Calculated values of the minimum direct gap, mean nearest-neighbour distance, electron affinity and surface energy are reported for 7 films with (010) faces that contain antimony. VASP was used throughout, with PBEsol as the method.

```
crystal            crystal structure    film  minimum direct gap (eV)  mean nearest-neighbour distance (Å)  electron affinity (eV)  surface energy (J/m²)
CdSb(010)                       Pbca   8.3 Å                      0.9                                2.782                   3.912                  0.392
Al2GaInSb2P2(010)                 Cm  10.4 Å                      0.8                                2.456                   3.976                  0.458
Ga4Sb3As(010)                     Cm   4.3 Å                      1.3                                2.513                   3.894                  0.470
AlGa3Sb4(010)                     Cm   4.3 Å                      1.3                                2.611                   3.889                  0.485
AlGaInSb3(010)                    Cm  19.9 Å                      0.5                                2.676                   4.060                  0.489
Al3GaSb3P(010)                    Cm   8.5 Å                      1.1                                2.505                   4.242                  0.604
Al4Sb3As(010)                     Cm  10.7 Å                      0.8                                2.554                   4.495                  0.635
```

A larger minimum direct gap is generally accompanied by a smaller electron affinity, although the trend is not strict. This tendency does not hold for Al3GaSb3P(010) and Al2GaInSb2P2(010). Although Al3GaSb3P(010) has the larger minimum direct gap of the two (1.1 eV against 0.8 eV), its electron affinity, 4.242 eV, is larger than that of Al2GaInSb2P2(010), 3.976 eV.